# On the formation energy, lattice parameter a and density of states near the Fermi level of crystals of space group Pm-3m that contain carbon

Here we turn to 6 crystals of space group Pm-3m that contain carbon. Their formation energy, lattice parameter a and density of states near the Fermi level, as listed in the table, come from calculations with rSCAN performed in VASP 6.6.1. Unlike the other columns, the mean atomic mass requires no calculation, since it is fixed by the formula.

\begin{tabular}{lrrrr}
\hline
crystal & formation energy (eV/atom) & a (Å) & mean atomic mass (u) & DOS within 0.2 eV of the Fermi level (states/eV per atom) \\
\hline
Ti3AuC & -0.738 & 4.1622 & 70.5 & 0.437 \\
Ti3AlC & -0.692 & 4.1650 & 36.5 & 0.568 \\
Ti3InC & -0.666 & 4.2292 & 54.1 & 0.640 \\
Ti3TlC & -0.553 & 4.2394 & 72.0 & 0.761 \\
Hf3AlC & -0.592 & 4.4364 & 114.9 & 0.466 \\
Sc3AlC & -0.735 & 4.5029 & 34.8 & 0.133 \\
\hline
\end{tabular}

Where the formation energy is higher, the density of states near the Fermi level is usually higher too. A comparison of Hf3AlC with Ti3AlC runs the other way. With -0.592 eV/atom against -0.692 eV/atom, the formation energy of Hf3AlC is higher, while its density of states near the Fermi level, 0.466 states/eV per atom against 0.568 states/eV per atom, is lower. No crystal in the table exceeds Ti3TlC in formation energy (-0.553 eV/atom), and none falls below Ti3AuC (-0.738 eV/atom).